# Results for point defects in crystals that contain phosphorus: distance to the site's neighbours, substitution energy and density of states near the Fermi level

The table lists distance to the site's neighbours, substitution energy and density of states near the Fermi level for 8 point defects in crystals that contain phosphorus, all calculated with LDA in CP2K 2026.2.

| crystal | crystal structure | defect | mean distance to neighbours (Å) | substitution energy (eV) | DOS within 0.4 eV of the Fermi level (states/eV per atom) |
|---|---|---|---|---|---|
| In2PTe | R-3m | Se-doped, cell of 28 atoms | 2.879 | -0.869 | 0.23 |
| As4P | Cm | Sb-doped, cell of 30 atoms | 2.655 | 0.249 | 0.15 |
| In3AsPN | P3m1 | Se-doped, cell of 24 atoms | 2.651 | -0.536 | 0.12 |
| P | Cmce | Se-doped, cell of 24 atoms | 2.420 | 0.852 | 0.18 |
| Ti2Pb2P3F3 | Pmmm | C-doped, cell of 30 atoms | 1.962 | 2.314 | 0.41 |
| AlGaPN | Pmm2 | Sn-doped, cell of 32 atoms | 2.280 | 1.292 | 0.07 |
| SiP2 | Pa-3 | Sb-doped, cell of 24 atoms | 2.590 | 1.694 | 0.14 |
| VInP2I2 | P-6m2 | Se-doped, cell of 24 atoms | 2.662 | 0.675 | 0.52 |

The substitution energy ranged from -0.869 eV for Se-doped In2PTe to 2.314 eV for C-doped Ti2Pb2P3F3. On the whole, a larger distance to the site's neighbours went with a lower substitution energy in this table. The comparison of Se-doped VInP2I2 with Se-doped In3AsPN ran the other way. With 2.662 Å against 2.651 Å, Se-doped VInP2I2 had the larger distance to the site's neighbours, yet its substitution energy of 0.675 eV was higher than the -0.536 eV of Se-doped In3AsPN.

All defects were treated as neutral, with energies referred to atoms exchanged with the pure elements.